# Band gap and formation energy of crystals of 5 elements

The following table gathers 6 crystals of 5 elements, together with their band gap and formation energy as calculated at the PBE level in Quantum ESPRESSO 7.5. Keep in mind that the mean atomic mass needs no calculation at all: the formula alone determines it. Measured band gaps are usually larger than those calculated with PBE.

| crystal | mean atomic mass (u) | band gap (eV) | formation energy (eV/atom) |
|---|---|---|---|
| CsYWMoO8 (P3m1) | 52.5 | 4.166 | -2.5239 |
| MgZn2CdSn2O8 (Pm) | 45.2 | 0.969 | -1.5826 |
| Zr3Hf2TiC2N4 (Amm2) | 63.2 | 0.000 | -1.4694 |
| Ti4CoNi2IrSi4 (Pm) | 56.0 | 0.000 | -0.8540 |
| TaCuAg2Te2S2 (Cmm2) | 97.4 | 1.433 | -0.4037 |
| AlGaIn4As5P (Cm) | 80.1 | 0.000 | -0.2840 |

As for the formation energy, the two ends of the range are marked by AlGaIn4As5P with -0.2840 eV/atom and by CsYWMoO8 with -2.5239 eV/atom. If you plot the formation energy against the mean atomic mass, most points follow a rising trend, so a higher mean atomic mass usually means a higher formation energy. You can see an exception in CsYWMoO8 and MgZn2CdSn2O8: CsYWMoO8 has the higher mean atomic mass of the two, 52.5 u compared with 45.2 u, and still its formation energy (-2.5239 eV/atom) is lower than that of MgZn2CdSn2O8 (-1.5826 eV/atom).